Table: minimum direct gap, ionisation energy and electron affinity of films with (010) faces that contain phosphorus

This entry records the minimum direct gap, ionisation energy and electron affinity of 9 films with (010) faces that contain phosphorus. The values came from PBE0@PBE calculations run in GPAW. The crystal structures had been relaxed with PBE before these calculations.

```json
[
  {"crystal": "Al2GaP3(010)", "crystal structure": "Imm2", "film": "17.5 Å", "minimum direct gap (eV)": 3.1, "ionisation energy (eV)": 6.3, "electron affinity (eV)": 3.839},
  {"crystal": "RuP4(010)", "crystal structure": "P-1", "film": "13.2 Å", "minimum direct gap (eV)": 1.7, "ionisation energy (eV)": 6.0, "electron affinity (eV)": 4.547},
  {"crystal": "Al2AsP(010)", "crystal structure": "Cm", "film": "11.9 Å", "minimum direct gap (eV)": 2.9, "ionisation energy (eV)": 6.3, "electron affinity (eV)": 3.849},
  {"crystal": "AlGa2P3(010)", "crystal structure": "Imm2", "film": "11.7 Å", "minimum direct gap (eV)": 3.2, "ionisation energy (eV)": 6.3, "electron affinity (eV)": 3.758},
  {"crystal": "AlIn2As2P(010)", "crystal structure": "Cm", "film": "8.4 Å", "minimum direct gap (eV)": 2.5, "ionisation energy (eV)": 5.9, "electron affinity (eV)": 3.396},
  {"crystal": "AlGa2P2N(010)", "crystal structure": "Cm", "film": "7.3 Å", "minimum direct gap (eV)": 3.3, "ionisation energy (eV)": 6.4, "electron affinity (eV)": 3.167},
  {"crystal": "Ga5AsP4(010)", "crystal structure": "Cm", "film": "3.9 Å", "minimum direct gap (eV)": 3.4, "ionisation energy (eV)": 6.3, "electron affinity (eV)": 3.059},
  {"crystal": "Ga3SbAsP(010)", "crystal structure": "Cm", "film": "8.2 Å", "minimum direct gap (eV)": 2.4, "ionisation energy (eV)": 5.6, "electron affinity (eV)": 3.317},
  {"crystal": "AlGa2InP4(010)", "crystal structure": "Cm", "film": "9.9 Å", "minimum direct gap (eV)": 2.8, "ionisation energy (eV)": 6.2, "electron affinity (eV)": 3.769}
]
```

The table showed a tendency for the minimum direct gap to be larger in crystals whose ionisation energy was higher. RuP4(010) and AlIn2As2P(010) were one exception. Although RuP4(010) had the higher ionisation energy (6.0 eV, against 5.9 eV for AlIn2As2P(010)), its minimum direct gap of 1.7 eV was smaller than the 2.5 eV of AlIn2As2P(010). Averaged over the 6 crystals that contain gallium, the minimum direct gap was 3.0 eV, against 2.4 eV for the rest.